Here are 10 crystals of space group C2/c, each with its formation energy and density of states near the Fermi level. The numbers come from calculations with r2SCAN, run in VASP 6.6.1.

| crystal | formation energy (eV/atom) | DOS within 0.2 eV of the Fermi level (states/eV per atom) |
|---|---|---|
| AuSb4 | 0.088 | 0.464 |
| Sr2ZnPd2 | −0.610 | 0.423 |
| ScSbS2 | −1.336 | 0.144 |
| ScAsS2 | −1.117 | 0.201 |
| AuO | −0.144 | 0.189 |
| ScPS2 | −0.983 | 0.394 |
| ScBiS2 | −1.425 | 0.120 |
| NiPd3 | −0.002 | 0.829 |
| MgZn2 | −0.032 | 0.243 |
| Sr2MgPd2 | −0.585 | 0.417 |

In most cases, the crystals with the higher density of states near the Fermi level also show the higher formation energy. Sr2ZnPd2 and MgZn2 break the pattern. The density of states near the Fermi level of Sr2ZnPd2, 0.423 states/eV per atom, is higher than the 0.243 states/eV per atom of MgZn2. Even so, its formation energy is lower: −0.610 eV/atom against −0.032 eV/atom. In ScPS2 0.394 states/eV per atom, ScAsS2 0.201 states/eV per atom, ScSbS2 0.144 states/eV per atom, ScBiS2 0.120 states/eV per atom, a single element moves down its group. The density of states near the Fermi level drops steadily along the way.